# Calculated density of states near the Fermi level and maximum atomic spin moment of crystals that contain tantalum

Using Quantum ESPRESSO 7.5 at the LDA level, the density of states near the Fermi level and maximum atomic spin moment were obtained for 7 crystals that contain tantalum. They are listed below. All structures were first relaxed using PBEsol. Unlike the other columns, the mean atomic mass comes directly from the formula.

\begin{tabular}{lrrrr}
\hline
crystal & structure & DOS within 0.2 eV of the Fermi level (states/eV per atom) & mean atomic mass (u) & max. spin moment of an atom (μB) \\
\hline
Ti2Ta3N5 & P-6m2 & 0.53 & 70.86 & 0.00 \\
TiTa2CN2 & P-6m2 & 0.68 & 74.97 & 0.00 \\
Ta4CrC5 & R-3m & 0.63 & 83.59 & 0.00 \\
Ta4Co4NiRu & P4/mmm & 1.21 & 111.93 & 0.45 \\
TaMnH & Amm2 & 0.55 & 78.97 & 1.16 \\
Ta2CrN3 & P-62m & 0.36 & 75.99 & 1.31 \\
Ba2TaFeO6 & P4/mmm & 0.24 & 60.74 & 3.06 \\
\hline
\end{tabular}

The density of states near the Fermi level ranges from 0.24 states/eV per atom for Ba2TaFeO6 to 1.21 states/eV per atom for Ta4Co4NiRu. Where the density of states near the Fermi level is higher, the mean atomic mass is mostly higher too. The tendency does not hold for TiTa2CN2 and TaMnH. Although TiTa2CN2 has the higher density of states near the Fermi level of the two (0.68 states/eV per atom, 0.55 states/eV per atom), its mean atomic mass of 74.97 u is lower than the 78.97 u of TaMnH.